The table below lists 6 crystals that contain indium with their Fermi velocity, density of states near the Fermi level and mean nearest-neighbour distance, all calculated with PBE in VASP 6.6.1.

```
crystal      structure  mean Fermi velocity (×10⁵ m/s)  DOS within 0.2 eV of the Fermi level (states/eV per atom)  mean nearest-neighbour distance (Å)
InAuTeSe           R3m                             4.3                                                        0.2                                2.718
InAuSeS            R3m                             5.2                                                        0.5                                2.749
KInCu     half-Heusler                             6.2                                                        0.6                                3.088
InAgSn             R3m                            10.3                                                        0.4                                2.999
InPb              R-3m                            11.5                                                        0.5                                3.473
AlIn              R-3m                            13.2                                                        0.5                                3.107
```

The largest mean nearest-neighbour distance in the table belongs to InPb (3.473 Å). The smallest mean nearest-neighbour distance belongs to InAuTeSe (2.718 Å). Crystals with a higher Fermi velocity mostly have a larger mean nearest-neighbour distance as well, although this is a tendency rather than a strict rule. An exception appears with InAgSn and KInCu. The mean nearest-neighbour distance of InAgSn is smaller (2.999 Å, against 3.088 Å for KInCu), even though InAgSn has the higher Fermi velocity (10.3 ×10⁵ m/s, against 6.2 ×10⁵ m/s).